### Crystals of three elements: Young's modulus and Debye temperature

This table covers 18 crystals of three elements. Its columns hold the Young's modulus and Debye temperature, which we obtain from PBEsol calculations in VASP.

```
crystal,structure,Young's modulus (GPa),elastic Debye temperature (K)
Si5SnN8,I-4,296.5,793
InBP2,R3m,110.0,397
AlCoAg,I4mm,168.6,397
ScTi2B6,R-3m,560.2,1207
ScTaFe2,Heusler,233.9,413
CdHg4Se5,Imm2,39.7,152
Al2Se2S,Imm2,49.7,279
AlB3N4,Cm,535.2,1383
Mg4H7F,Amm2,85.9,691
ScAlAs2,P4/mmm,113.4,377
SrGa2Ir3,P6/mmm,206.2,320
Co3IrSi4,R3,280.6,516
Zn3CdO4,P3m1,86.0,326
ZrGaAu,half-Heusler,139.4,284
Ni2AsP,P-6m2,152.6,401
Zn3Hg2Te5,I-4m2,50.2,179
GaIn3Sb4,Pmm2,55.9,202
Tl2PtCl6,Fm-3m,24.5,142
```

Where the Debye temperature is higher, the Young's modulus tends to be higher too. Mg4H7F and SrGa2Ir3 break the tendency. The Debye temperature is higher for Mg4H7F (691 K, against 320 K), while the Young's modulus is lower for Mg4H7F (85.9 GPa, against 206.2 GPa). ScTi2B6 has the highest Young's modulus in the table, 560.2 GPa, and Tl2PtCl6 has the lowest Young's modulus, 24.5 GPa.